# Films that contain tin compared by density of states near the Fermi level and mean nearest-neighbour distance

For a first look at films that contain tin, the table shows the density of states near the Fermi level and mean nearest-neighbour distance of 15 of them, as calculated with PBE in GPAW 26.7.0.

| crystal | crystal structure | film | DOS within 0.2 eV of the Fermi level (states/eV per atom) | mean nearest-neighbour distance (Å) |
|---|---|---|---|---|
| NaSn2As2(11-20) | R-3m | 6.1 Å | 0.889 | 2.735 |
| Ba6AlSn2As3(010) | – | 8 Å, Sn at the surface | 0.865 | 3.080 |
| NiCu2Sn(001) | Cmcm | 4.3 Å | 0.614 | 2.534 |
| Sn2Bi3(11-20) | – | 12 Å, Sn at the surface | 0.583 | 3.024 |
| Li2MgGe2Sn(11-20) | R3m | 6.8 Å | 0.518 | 2.708 |
| CdCu2Sn(11-20) | P-6m2 | 8.4 Å | 0.491 | 2.585 |
| Ge2SnPb(11-20) | R3m | 6.7 Å | 0.430 | 2.747 |
| Zn2Ga9Sn(010) | – | 8 Å, Zn at the surface | 0.423 | 2.615 |
| Li2AgSn(110) | Heusler | 9.2 Å | 0.391 | 2.866 |
| CuAg2Sn(010) | P2_1/m | 7.0 Å | 0.372 | 2.783 |
| GaSn(100) | I-4m2 | 13.9 Å | 0.354 | 2.879 |
| Li2ZnAu2Sn(10-10) | – | 8 Å, Zn at the surface | 0.325 | 2.761 |
| LiAuSn(10-10) | P6_3/mmc | 16.4 Å | 0.308 | 2.814 |
| Li2Au2SnSb(10-10) | – | 8 Å, Sb at the surface | 0.265 | 2.767 |
| GeSnC2(11-20) | R3m | 6.8 Å | 0.187 | 1.771 |

The mean nearest-neighbour distance does not follow the density of states near the Fermi level in any clear way for these crystals. If you take only the 3 crystals that contain gold, their density of states near the Fermi level averages 0.299 states/eV per atom, compared with 0.510 states/eV per atom for the rest. Of all the crystals in the table, NaSn2As2(11-20) has the highest density of states near the Fermi level, 0.889 states/eV per atom, and GeSnC2(11-20) has the lowest, 0.187 states/eV per atom.